## Distance to the site's neighbours and change in volume per atom across point defects in crystals that contain mercury

The table lists distance to the site's neighbours and change in volume per atom for 6 point defects in crystals that contain mercury. All values were calculated with rev-vdW-DF2 in CP2K.

```
crystal,crystal structure,defect,mean distance to neighbours (Å),change in volume (%)
CdHgS2,Cm,25% Bi,2.7950,1.8
HgCdTe2,P-4m2,"Sb-doped, cell of 32 atoms",2.7911,-0.3
ZnCd2Hg2Te5,R3m,6.67% Sb,2.7012,-0.6
CdHgSeS,R3m,14.3% As,2.6073,-0.1
Cd5HgSe5S,R3,"Li-doped, cell of 24 atoms",2.5309,-2.1
HgSe,zinc blende,"Al-doped, cell of 32 atoms",2.4565,-0.8
```

Sort the rows by change in volume per atom, and the distance to the site's neighbours mostly rises along with it. CdHgSeS with 14.3% As and Sb-doped HgCdTe2 go against this. CdHgSeS with 14.3% As has the larger change in volume per atom (-0.1 % against -0.3 %) but the smaller distance to the site's neighbours (2.6073 Å against 2.7911 Å).

The 3 crystals that contain selenium have a mean distance to the site's neighbours of 2.5316 Å. The others average 2.7624 Å. At the top for distance to the site's neighbours stands CdHgS2 with 25% Bi, with 2.7950 Å. At the bottom stands Al-doped HgSe, with 2.4565 Å.